Below are 11 crystals that contain platinum. Their transverse speed of sound, shear modulus, phonon-limited resistivity at 300 K and electron mean free path at 300 K come from PBEsol calculations run in the unnamed code.

```
crystal      structure  transverse speed of sound (km/s)  shear modulus (GPa)  resistivity from phonons at 300 K (μΩ cm)  electron mean free path at 300 K (nm)
Pt7Sb            Fm-3m                              1.47                 42.6                                         43                                    2.9
Pt2RhIr           P3m1                              2.36                109.6                                         13                                    4.6
Zr3Al3Cu2Pt      P-62m                              3.21                 77.4                                         55                                    5.2
TiPtSiGe        Pmn2_1                              2.71                 66.8                                         51                                    5.4
BaGa3Pt           I4mm                              1.92                 31.1                                         26                                    5.9
PtRu5            P-6m2                              3.46                170.5                                         10                                    6.2
V7Pt             Im-3m                              2.87                 72.3                                         17                                    7.3
PtRhMo2           P4mm                              2.74                103.2                                         13                                    9.1
SrGa2Pt3        P6/mmm                              2.36                 69.2                                         10                                   14.6
Ag5Pt3            R-3m                              1.87                 51.7                                          5                                   22.3
Al2PtRu         P4/mmm                              3.24                112.9                                          3                                   70.3
```

Crystals with a higher shear modulus mostly have a higher transverse speed of sound as well, though not in every case. Pt2RhIr and V7Pt go the other way. Although the shear modulus of Pt2RhIr is higher (109.6 GPa versus 72.3 GPa), its transverse speed of sound of 2.36 km/s is lower than the 2.87 km/s found for V7Pt. The transverse speed of sound is highest for PtRu5 (3.46 km/s) and lowest for Pt7Sb (1.47 km/s).